# Calculated lattice parameter a and band gap of crystals of space group P-3m1 that contain nitrogen

The table lists the lattice parameter a and band gap of 11 crystals of space group P-3m1 that contain nitrogen, calculated with LDA in the unnamed plane-wave code.

```
crystal,a (Å),band gap (eV)
WMo3N4,2.8203,0.0
TiMo3C2N2,2.8512,0.0
MgBe2N2,2.9079,4.2
YAl2N3,3.0566,0.4
HfTiTaN3,3.0640,0.0
Sc2InN3,3.1913,0.9
YSc2N3,3.2268,0.0
InAlN2,3.5333,1.3
GaInN2,3.5479,0.6
InBN2,3.5622,0.0
ScInN2,3.6887,1.2
```

With 3.6887 Å, ScInN2 has the largest lattice parameter a of all entries, whereas the lattice parameter a of WMo3N4, 2.8203 Å, is the smallest. A comparison of the lattice parameter a and band gap columns reveals no consistent trend. Averaged over the 5 crystals that contain indium, the lattice parameter a is 3.5047 Å. For the remaining crystals the mean is 2.9878 Å.